The table below lists the Young's modulus and elastic constant C33 of 17 crystals of three elements, all calculated with PBE in VASP.

```
crystal            Young's modulus (GPa)  C33 (GPa)
Sr3Se2S (P-6m2)                       64       92.1
Al4GaAs5 (R3m)                       100      134.4
GaInN2 (P3m1)                        178      284.2
CoRuSi2 (P4/mmm)                     214      408.4
Ga2CdS4 (I-4)                         54       54.4
LiAsO2 (R-3m)                        117      150.1
GaAgO2 (P6_3/mmc)                    123      382.0
Pb2TeSe (P4/mmm)                      63      108.4
InAgO2 (R-3m)                         85      277.8
K2BaS2 (P-3m1)                        33       30.7
Sc3AlN4 (P4/mmm)                     373      381.4
Al2TeC (R3m)                          96       99.5
BaAgBi (P6_3/mmc)                     52       41.1
GaInS2 (P4/mmm)                       63      107.3
MgOsO3 (R-3c)                        169      181.8
GaInO3 (P6_3/mmc)                    190      252.9
HfNbC2 (P-6m2)                       375      427.0
```

The Young's modulus ranges from 33 GPa for K2BaS2 up to 375 GPa for HfNbC2. Crystals with a higher Young's modulus tend to have a higher elastic constant C33 as well.

One exception is LiAsO2. Its Young's modulus of 117 GPa is higher than the 85 GPa of InAgO2, but its elastic constant C33, at 150.1 GPa, is lower than that of InAgO2, at 277.8 GPa. GaInO3 and GaAgO2 also go against the trend. Although GaInO3 has the higher Young's modulus of the two (190 GPa versus 123 GPa), the elastic constant C33 of GaInO3 is lower: 252.9 GPa, compared with 382.0 GPa for GaAgO2. If we separate the 4 crystals that contain sulfur from the rest, the mean Young's modulus comes to 54 GPa for that group and 164 GPa for the others.